### Calculated volume per atom and density of crystals of three elements

For 17 crystals of three elements, the volume per atom and density were calculated with BLYP, using SIESTA 5.4.2, and are collected in the table. The mean atomic mass is derived from the chemical formula rather than from the calculations.

| crystal | structure | volume per atom (Å³) | density (g/cm³) | mean atomic mass (u) |
|---|---|---|---|---|
| K2SiF6 | Fm-3m | 15.01 | 2.707 | 24 |
| Al2PN | P3m1 | 16.05 | 2.559 | 25 |
| ScAlN2 | R-3m | 10.36 | 4.006 | 25 |
| ZnSiN2 | Pna2_1 | 10.91 | 4.622 | 30 |
| Mg14AlSb | P-6m2 | 23.16 | 2.191 | 31 |
| LiNiP | P4/nmm | 14.36 | 3.723 | 32 |
| KNbO3 | R3m | 13.85 | 4.317 | 36 |
| HfSi2O6 | C222 | 17.61 | 3.463 | 37 |
| ZrTi2N3 | I4/mmm | 11.04 | 5.739 | 38 |
| LaSc3N4 | Cmmm | 13.83 | 4.948 | 41 |
| LiTaO3 | P4/mbm | 11.88 | 6.596 | 47 |
| TiTaO4 | Cmmm | 11.74 | 6.902 | 49 |
| AgNbO3 | R3c | 13.18 | 6.266 | 50 |
| ZrNb2N3 | Immm | 11.79 | 7.490 | 53 |
| AuHO | Fddd | 12.09 | 9.792 | 71 |
| Cs2HI | P4/mbm | 45.53 | 3.590 | 98 |
| HgBiO2 | P6_3/mmc | 20.46 | 8.957 | 110 |

At the top of the range in density stands AuHO with 9.792 g/cm³. At the bottom stands Mg14AlSb with 2.191 g/cm³. Crystals with a higher density mostly have a higher mean atomic mass as well. One exception is given by ZrTi2N3 and Cs2HI, with values of density of 5.739 g/cm³ and 3.590 g/cm³ and values of mean atomic mass of 38 u and 98 u. Here the crystal with the higher density, ZrTi2N3, has the lower mean atomic mass. Density is mean atomic mass divided by volume per atom. For Cs2HI, the volume per atom is 45.53 Å³, against 11.04 Å³ for ZrTi2N3, and this difference outweighs the heavier atoms of Cs2HI. Cs2HI is therefore the less dense. Among the listed crystals, 3 contain aluminium. Their mean density is 2.919 g/cm³, compared with 5.651 g/cm³ for the rest.